## Crystals that contain niobium: calculated Poisson's ratio and heat capacity at 300 K

The table below lists the calculated Poisson's ratio and heat capacity at 300 K of 9 crystals that contain niobium. All values were obtained with PBEsol in Quantum ESPRESSO.

| crystal | structure | Poisson's ratio | isobaric heat capacity at 300 K (J/(K·mol of atoms)) |
|---|---|---|---|
| TiNb3H8 | Pm-3m | 0.318 | 9.47 |
| Ta2NbB6 | R-3m | 0.214 | 16.65 |
| NbSiC2 | P-4m2 | 0.395 | 18.11 |
| BaSrNbAlO6 | F-43m | 0.246 | 19.86 |
| NbP | I4_1md | 0.268 | 21.39 |
| TaNbP2 | Pc | 0.256 | 21.52 |
| NbP | WC type | 0.249 | 21.67 |
| Nb6IrSn | Pm-3 | 0.317 | 24.73 |
| TaNb | CsCl type | 0.375 | 25.22 |

The Poisson's ratio ranges from 0.214 for Ta2NbB6 up to 0.395 for NbSiC2. The heat capacity at 300 K does not follow the Poisson's ratio in any evident way across this set.